This table covers 9 crystals of space group P4/nmm. For each crystal it gives the Fermi velocity and lattice parameter a. The values come from calculations with rev-vdW-DF2, run in VASP.

\begin{tabular}{lrr}
\hline
crystal & mean Fermi velocity (×10⁵ m/s) & a (Å) \\
\hline
InCu & 11.23 & 3.17 \\
CuSe & 4.43 & 3.75 \\
TiCd & 3.40 & 2.89 \\
AlCu & 9.16 & 3.24 \\
FeTe & 2.89 & 3.62 \\
ZrCu & 4.88 & 3.29 \\
TiCu & 3.87 & 3.10 \\
CuO & 4.84 & 3.84 \\
FeS & 3.12 & 3.57 \\
\hline
\end{tabular}

The lattice parameter a does not follow the Fermi velocity in any clear way here. 6 crystals in the table contain copper. Their mean Fermi velocity is 6.40 ×10⁵ m/s. The mean for the other crystals is 3.14 ×10⁵ m/s. InCu has the highest Fermi velocity in the table, at 11.23 ×10⁵ m/s. FeTe has the lowest, at 2.89 ×10⁵ m/s.